This table covers 10 point defects in crystals that contain cobalt. Its columns hold the maximum atomic spin moment and density of states near the Fermi level, which we obtain from LDA calculations in Quantum ESPRESSO. The calculations start from crystal structures that PBEsol has already relaxed.

| crystal | crystal structure | defect | max. spin moment of an atom (μB) | DOS within 0.4 eV of the Fermi level (states/eV per atom) |
|---|---|---|---|---|
| CoNiPd | P3m1 | 25% Mn | 3.11 | 1.160 |
| MnCoSn2 | Heusler | 25% Pb | 2.86 | 1.069 |
| Fe3Co2Ni | P4/mmm | 16.7% Pt | 2.84 | 0.979 |
| Co3Rh3Ru2 | P3m1 | 16.7% Zn | 1.81 | 1.357 |
| CoCu4 | C2/m | 12.5% Ni | 1.48 | 0.799 |
| Co2AuSn | P-6m2 | 25% Pd | 1.23 | 1.163 |
| Co5Ru2Si2Ge2 | P3m1 | 20% Al | 1.11 | 0.878 |
| Co4SiGe | Pmc2_1 | 12.5% Fe | 0.97 | 1.081 |
| ZrCo2 | cubic Laves | Co-on-Zr antisite, cell of 24 atoms | 0.81 | 1.406 |
| Al2CoAg | P4/mmm | 25% Ni, −3% biaxial strain in the (001) plane | 0.02 | 0.443 |

Of all entries, the Co-on-Zr antisite in ZrCo2 shows the highest density of states near the Fermi level (1.406 states/eV per atom), while Al2CoAg with 25% Ni shows the lowest density of states near the Fermi level (0.443 states/eV per atom). In this table, the density of states near the Fermi level and the maximum atomic spin moment show no clear relation. The density of states near the Fermi level hardly separates MnCoSn2 with 25% Pb (1.069 states/eV per atom) from Co4SiGe with 12.5% Fe (1.081 states/eV per atom), but the maximum atomic spin moment does, with 2.86 μB against 0.97 μB.